None of the values below were measured. The surface energy and mean nearest-neighbour distance of these 11 films that contain aluminium were calculated with PET-OMAD-S in UPET.

| crystal | crystal structure | film | surface energy (J/m²) | mean nearest-neighbour distance (Å) |
|---|---|---|---|---|
| GaAlN2(11-20) | P3m1 | 9.4 Å | 2.1 | 1.8652 |
| Al3GaP2N2(11-20) | P3m1 | 5.2 Å | 0.8 | 2.0312 |
| Al2CS(11-20) | R-3m | 6.4 Å | 1.6 | 2.0820 |
| AlGaSbAs(11-20) | R3m | 4.2 Å | 0.5 | 2.4701 |
| AlGaIn4As6(010) | Cm | 18.9 Å | 0.5 | 2.5208 |
| AlGa3Sb4(11-20) | P3m1 | 6.5 Å | 0.5 | 2.6265 |
| ScZnAlPd(110) | F-43m | 6.8 Å | 1.3 | 2.6392 |
| InAlSb2(11-20) | R3m | 6.8 Å | 0.5 | 2.6962 |
| AlAg(11-20) | R-3m | 8.8 Å | 1.2 | 2.7058 |
| HfAl3(111) | Cu3Au type | 16.4 Å | 1.2 | 2.8261 |
| La2Al2I(11-20) | P6_3/mmc | 8.7 Å | 0.8 | 2.9421 |

La2Al2I(11-20) tops the list for mean nearest-neighbour distance with 2.9421 Å, while GaAlN2(11-20) comes last with 1.8652 Å. Knowing the surface energy of a crystal here says little about its mean nearest-neighbour distance.